Minimum optical phonon frequency, density, elastic constant C44 and formation energy of crystals of space group P-6m2 that contain molybdenum

Below are minimum optical phonon frequency, density, elastic constant C44 and formation energy for 15 crystals of space group P-6m2 that contain molybdenum. The values come from PET-OMat-S calculations run in UPET.

| crystal | min. optical phonon at Γ (cm⁻¹) | density (g/cm³) | C44 (GPa) | formation energy (eV/atom) |
|---|---|---|---|---|
| WMoSb2 | 140 | 10.803 | 125.1 | 0.500 |
| CoRu2Mo | 104 | 10.901 | 109.0 | 0.124 |
| Co4WMo | -36 | 11.877 | 92.7 | 0.018 |
| MnAl9CdMo | -69 | 4.177 | 2.3 | -0.037 |
| NbCr4MoC6 | 111 | 7.057 | 245.6 | -0.044 |
| W2MoC3 | 139 | 13.146 | 237.1 | -0.193 |
| NbV4MoC6 | 72 | 6.537 | 109.0 | -0.194 |
| W5Mo2N7 | 37 | 13.903 | 89.3 | -0.272 |
| VCo2MoAs4 | 92 | 7.858 | 106.8 | -0.276 |
| CrMoB4 | 135 | 6.190 | 216.6 | -0.412 |
| VMoB4 | 132 | 5.978 | 216.4 | -0.522 |
| Cr4MoN5 | 91 | 7.283 | 119.0 | -0.529 |
| Ta2MoCN2 | 118 | 12.700 | 167.7 | -0.677 |
| TiMoCS | 89 | 6.198 | 105.3 | -0.805 |
| V5MoN6 | 105 | 6.771 | 205.4 | -1.102 |

NbCr4MoC6 has the highest elastic constant C44 in the table, 245.6 GPa. MnAl9CdMo has the lowest, 2.3 GPa. Crystals with a higher elastic constant C44 mostly have a higher minimum optical phonon frequency as well. The tendency does not always hold. For NbCr4MoC6, the elastic constant C44 is higher than for WMoSb2 (245.6 GPa against 125.1 GPa), and still its minimum optical phonon frequency is lower (111 cm⁻¹ against 140 cm⁻¹). Of the crystals listed, 3 contain chromium. For them the elastic constant C44 averages 193.7 GPa. The remaining crystals average 130.5 GPa.

Any negative value among the phonon frequencies stands for an imaginary frequency. The structure is then not stable in this form.